Below, the table shows the band gap and mean nearest-neighbour distance of 6 crystals of space group Amm2 that contain oxygen, as we calculate them with rev-vdW-DF2 in VASP 6.6.1.

```
crystal,band gap (eV),mean nearest-neighbour distance (Å)
NiCuO4,0.00,1.8982
InAgH2O2,0.00,1.4312
WMoO6,0.15,1.8119
VSn2SbO6,1.14,1.9709
NbSn2SbO6,1.22,2.0364
TaSn2SbO6,1.24,2.0460
```

- The series VSn2SbO6 1.14 eV, NbSn2SbO6 1.22 eV, TaSn2SbO6 1.24 eV replaces one element by the next one down its group, and each step raises the band gap.
- The mean nearest-neighbour distance and the band gap mostly rise together: a larger mean nearest-neighbour distance usually comes with a larger band gap.
- NiCuO4 does not follow this trend. Its mean nearest-neighbour distance is larger than that of WMoO6 (1.8982 Å against 1.8119 Å), but its band gap is smaller (0.00 eV against 0.15 eV).
- For the band gap, we find a mean of 1.20 eV among the 3 crystals that contain tin and a mean of 0.05 eV among the others.